### Computed work function, net spin moment per atom, surface energy and density of states near the Fermi level across films that contain platinum

The table covers 9 films that contain platinum. Each row gives work function, net spin moment per atom, surface energy and density of states near the Fermi level as calculated with PBE, using SIESTA.

\begin{tabular}{lrrrrrr}
\hline
crystal & crystal structure & film & work function (eV) & net moment per atom (μB) & surface energy (J/m²) & DOS within 0.2 eV of the Fermi level (states/eV per atom) \\
\hline
TiAl2CoPt2(010) & Amm2 & 3.9 Å & 3.61 & 0.00 & 1.91 & 0.7 \\
NiPdPt2(110) & Pmmm & 8.9 Å & 5.36 & 0.43 & 1.67 & 1.7 \\
Ni2PdPt(110) & Pmmm & 8.7 Å & 4.99 & 0.57 & 1.83 & 1.6 \\
NiPt(101) & P4/mmm & 4.3 Å & 5.13 & 0.61 & 1.99 & 1.8 \\
Ni3Pt(111) & Cu3Au type & 8.4 Å & 4.92 & 0.67 & 2.09 & 1.7 \\
FeNiPtMo(110) & P4mm & 5.7 Å & 4.43 & 0.82 & 2.56 & 1.0 \\
CoNiPt2(110) & Pmmm & 6.5 Å & 5.18 & 0.90 & 1.92 & 1.4 \\
FeNi2Pt(110) & Pmmm & 6.4 Å & 5.01 & 1.21 & 1.97 & 1.0 \\
Fe2PdPt(110) & P4/mmm & 3.8 Å & 4.54 & 1.80 & 2.12 & 1.0 \\
\hline
\end{tabular}

The net spin moment per atom is largest for Fe2PdPt(110), at 1.80 μB, and smallest for TiAl2CoPt2(010), at 0.00 μB. The net spin moment per atom and the surface energy mostly go together. A larger net spin moment per atom usually comes with a higher surface energy. Against this tendency, CoNiPt2(110) has a larger net spin moment per atom than NiPt(101) (0.90 μB against 0.61 μB) and yet a lower surface energy (1.92 J/m² against 1.99 J/m²). FeNi2Pt(110) and Ni3Pt(111) break the trend too: FeNi2Pt(110) has the larger net spin moment per atom (1.21 μB against 0.67 μB), yet its surface energy of 1.97 J/m² is lower than the 2.09 J/m² of Ni3Pt(111). Averaged over the crystals that contain iron, 3 in all, the net spin moment per atom is 1.28 μB. For the rest it is 0.53 μB.